Band gaps of crystals that contain sodium

Calculated quantities: band gaps. Set: 6 crystals that contain sodium. Method: rVV10. Program: VASP 6.6.1. The mean atomic mass is not a calculated result. It follows directly from the chemical formula.

```
crystal	mean atomic mass (u)	band gap (eV)
NaSbTeS (Pmm2)	76.1	0.0
Na2C2SN2O (Pm)	18.3	3.5
NaHgB2C2 (P-3m1)	44.9	0.0
Na2ReCl6 (R-3)	49.4	0.9
NaGaO2 (R-3m)	31.2	2.8
Na2S (antifluorite)	26.0	2.3
```

In general, where the mean atomic mass is higher, the band gap is smaller. The tendency does not hold for Na2ReCl6 compared with NaHgB2C2. Although the mean atomic mass of Na2ReCl6 is higher (49.4 u against 44.9 u), its band gap, 0.9 eV, is larger than the 0.0 eV of NaHgB2C2.